The table lists the Fermi velocity and density of states near the Fermi level of 10 crystals of two elements, calculated with BLYP in SIESTA 5.4.2. The geometries come from an earlier relaxation with PBE. The column for mean atomic mass is derived from the formula, not from the calculations.

```
crystal,structure,mean Fermi velocity (×10⁵ m/s),mean atomic mass (u),DOS within 0.2 eV of the Fermi level (states/eV per atom)
BP,WC type,13.9,20.89,0.32
BP,rock salt,11.0,20.89,0.38
LaSe,rock salt,6.4,108.94,0.65
TaS,WC type,6.3,106.50,0.60
ZrIr3,Cu3Au type,5.1,166.97,0.72
NbN,NiAs type,4.5,53.46,0.21
PtRh,R-3m,4.0,149.00,1.80
NiRu,P4/mmm,3.6,79.88,1.42
Fe3Ge,Cu3Au type,2.7,60.04,0.75
Mn3Ge,Cu3Au type,1.9,59.36,1.16
```

There is a tendency for the density of states near the Fermi level to be lower where the Fermi velocity is higher. LaSe and NbN run against this tendency. LaSe has the higher Fermi velocity of the two (6.4 ×10⁵ m/s against 4.5 ×10⁵ m/s), yet its density of states near the Fermi level is higher (0.65 states/eV per atom against 0.21 states/eV per atom). Of all crystals listed, BP (WC type) has the highest Fermi velocity (13.9 ×10⁵ m/s), while Mn3Ge has the lowest Fermi velocity (1.9 ×10⁵ m/s).